## Crystals of space group Cmmm that contain selenium compared by density, mean nearest-neighbour distance and maximum zone-centre phonon frequency without LO shift

Listed are 14 crystals of space group Cmmm that contain selenium together with their density, mean nearest-neighbour distance and maximum zone-centre phonon frequency without LO shift. The values were calculated in UPET with PET-OMAD-S.

\begin{tabular}{lrrr}
\hline
crystal & density (g/cm³) & mean nearest-neighbour distance (Å) & max. phonon at Γ, no LO shift (cm⁻¹) \\
\hline
WMoSe6 & 4.98 & 2.446 & 294.10 \\
W2MoSe9 & 5.17 & 2.448 & 263.38 \\
Li3BiSe4 & 5.59 & 2.732 & 313.94 \\
NbSbSe4 & 5.60 & 2.593 & 224.65 \\
W2SeO9 & 5.84 & 1.840 & 936.76 \\
Ge3SnSe4 & 5.98 & 2.792 & 162.20 \\
SnSeO4 & 6.07 & 2.037 & 639.50 \\
HfSiSe4 & 6.34 & 2.490 & 376.29 \\
AlWSe4 & 6.67 & 2.466 & 362.68 \\
W2Se3O3 & 6.70 & 2.108 & 709.33 \\
Cd4TeSeS2 & 6.71 & 2.781 & 195.86 \\
NbWSe4 & 7.57 & 2.500 & 283.07 \\
TaNbW2Se8 & 8.08 & 2.492 & 314.78 \\
Ta3WSe8 & 8.51 & 2.509 & 293.04 \\
\hline
\end{tabular}

At the upper end of the mean nearest-neighbour distance values stands Ge3SnSe4, with 2.792 Å. At the lower end stands W2SeO9, with 1.840 Å. Taken as a whole, the data suggest that a larger mean nearest-neighbour distance is usually accompanied by a lower maximum zone-centre phonon frequency without LO shift. One departure from this pattern concerns Li3BiSe4 and W2MoSe9. The mean nearest-neighbour distance of Li3BiSe4 is larger (2.732 Å against 2.448 Å), while its maximum zone-centre phonon frequency without LO shift is higher (313.94 cm⁻¹ against 263.38 cm⁻¹).